## Calculated band gaps for crystals that contain germanium

We calculated band gaps for 11 crystals that contain germanium with AM05 in VASP, and the results are collected in the table below. The crystal structures had been relaxed beforehand with r2SCAN. The mean atomic mass in the table is not a calculated result. It follows directly from the formula.

```json
[
  {"crystal": "Sc4Au4GeSn3 (P-43m)", "mean atomic mass (u)": 116, "band gap (eV)": 0.17},
  {"crystal": "Ta2Ge2SnC (I-4m2)", "mean atomic mass (u)": 106, "band gap (eV)": 0.00},
  {"crystal": "ZnGeSb2 (I-42d)", "mean atomic mass (u)": 95, "band gap (eV)": 0.00},
  {"crystal": "HfGeSe4 (I4_1/a)", "mean atomic mass (u)": 95, "band gap (eV)": 0.00},
  {"crystal": "ZrTiSi2Ge2 (F222)", "mean atomic mass (u)": 57, "band gap (eV)": 0.00},
  {"crystal": "Si2Ge2SnC (I-4m2)", "mean atomic mass (u)": 55, "band gap (eV)": 0.00},
  {"crystal": "Ge3Sn3N8 (R-3m)", "mean atomic mass (u)": 49, "band gap (eV)": 0.99},
  {"crystal": "Ga2GeO5 (C2/c)", "mean atomic mass (u)": 37, "band gap (eV)": 2.76},
  {"crystal": "Zr2SiGeO8 (Cmm2)", "mean atomic mass (u)": 34, "band gap (eV)": 2.57},
  {"crystal": "Ge2SiN4 (Cc)", "mean atomic mass (u)": 33, "band gap (eV)": 2.73},
  {"crystal": "Si3Ge3N8 (R-3m)", "mean atomic mass (u)": 30, "band gap (eV)": 1.71}
]
```

Taking the 3 crystals that contain nitrogen as one group, their mean band gap is 1.81 eV, while the rest of the table averages 0.69 eV. In most cases a larger band gap goes along with a lower mean atomic mass. Compare Sc4Au4GeSn3 with ZrTiSi2Ge2: Sc4Au4GeSn3 has the larger band gap, 0.17 eV against 0.00 eV, and still its mean atomic mass is higher, 116 u against 57 u.